Defect formation energy and outward shift of the neighbours of 12 arsenic vacancies in crystals that contain phosphorus, from PBEsol calculations in VASP 6.6.1.

```
crystal      crystal structure                                                                  defect  defect formation energy (eV)  mean outward shift of neighbours (Å)
Nb2AsP                    Imm2  As vacancy, −0.75% biaxial strain in the (001) plane, cell of 35 atoms                         3.922                                 -0.02
Al3GaAs2P2                  Pm                             As vacancy (next to 4 Al), cell of 31 atoms                         3.812                                 -0.27
Ga5As3P2                  Imm2                              As vacancy (site 1 of 2), cell of 29 atoms                         3.256                                 -0.24
AlGa5As4P2                  R3                    As vacancy (next to 1 Al and 3 Ga), cell of 23 atoms                         3.164                                 -0.31
Ga5As4P                    R3m                              As vacancy (site 1 of 4), cell of 29 atoms                         3.090                                 -0.29
Al2GaAs2P                 P3m1                    As vacancy (next to 1 Al and 3 Ga), cell of 23 atoms                         3.085                                 -0.18
Ga3InAsP3                 P3m1                                            As vacancy, cell of 31 atoms                         3.036                                 -0.13
Ga2In2As3P                 R3m                             As vacancy (next to 4 Ga), cell of 31 atoms                         2.899                                 -0.17
AlGa2InAsP3                 Pm                                            As vacancy, cell of 31 atoms                         2.567                                 -0.27
Ga2In2AsP3                Pmm2                                            As vacancy, cell of 31 atoms                         2.437                                 -0.19
GaIn5As2P4                  Cm                             As vacancy (next to 4 In), cell of 23 atoms                         2.243                                 -0.19
In4AsPN2                 I-42m                                            As vacancy, cell of 31 atoms                         1.218                                 -0.23
```

The As vacancy in Nb2AsP has the highest defect formation energy (3.922 eV), and the As vacancy in In4AsPN2 has the lowest defect formation energy (1.218 eV). In this table, defect formation energy does not follow outward shift of the neighbours in any clear way. Crystals that contain indium (6 of them) average 2.400 eV in defect formation energy, against 3.388 eV for the others. The energies given are for neutral defects, where atoms are exchanged with the pure elements.